## Density and mean nearest-neighbour distance of crystals that contain aluminium

The table below lists density and mean nearest-neighbour distance for 8 crystals that contain aluminium, calculated with rigid-ion Morse in LAMMPS 22 Jul 2025.

```
crystal      structure  density (g/cm³)  mean nearest-neighbour distance (Å)
SrTiAl2O6         Imm2              4.5                                1.909
SrAl4O7           C2/c              3.4                                1.777
SrZrAl2O6          R32              5.3                                1.970
LiAlSn2O6         Pmm2              5.1                                1.944
SrCa3Al6O13        R3m              2.8                                1.857
Al2O3              R-3              3.9                                1.769
ZnAl2O4            R3m              4.6                                1.871
LiAlSn2O6           R3              5.8                                1.967
```

The largest mean nearest-neighbour distance in the table belongs to SrZrAl2O6 (1.970 Å), the smallest to Al2O3 (1.769 Å). Broadly, a higher density comes with a larger mean nearest-neighbour distance in this table, although the pattern is not strict. Al2O3 and SrCa3Al6O13 go against this tendency. Al2O3 has the higher density (3.9 g/cm³ against 2.8 g/cm³), yet its mean nearest-neighbour distance is smaller (1.769 Å against 1.857 Å). Some of these crystals exist only on paper, and calculations of this kind cannot show whether all of them can be made.